Exercise: mean nearest-neighbour distance and density of states near the Fermi level of crystals that contain gallium

The table lists 15 crystals that contain gallium together with their mean nearest-neighbour distance and density of states near the Fermi level. All values were calculated with LDA in CP2K 2026.2.

```
crystal     structure  mean nearest-neighbour distance (Å)  DOS within 0.2 eV of the Fermi level (states/eV per atom)
Mg6GaSn        P4/mmm                                 3.05                                                      0.384
Ga5Cd           P-6m2                                 2.91                                                      0.347
ScGaGe2Te5        R3m                                 2.79                                                      0.398
ScGaGeTe4         R3m                                 2.78                                                      0.398
GaAs        rock salt                                 2.64                                                      0.530
ZrGa             Pnma                                 2.63                                                      0.539
CaGa6           Pm-3m                                 2.57                                                      0.245
Ga2TeSe            Cm                                 2.49                                                      0.018
Ga2BSb3          P3m1                                 2.44                                                      0.034
GaNi3           Fm-3m                                 2.40                                                      0.739
GaBSb2            R3m                                 2.36                                                      0.049
GaCI            P-3m1                                 2.16                                                      0.286
Cr4AlGaC2       P-6m2                                 2.10                                                      0.752
Al2GaAs2N5        R3m                                 1.92                                                      0.399
GaB3P2N2         P3m1                                 1.79                                                      0.228
```

Now we compare the density of states near the Fermi level with the mean nearest-neighbour distance. In this table, no clear relation between them can be seen. The density of states near the Fermi level hardly separates ScGaGeTe4 from Al2GaAs2N5: 0.398 states/eV per atom against 0.399 states/eV per atom. The mean nearest-neighbour distance separates them clearly: 2.78 Å against 1.92 Å.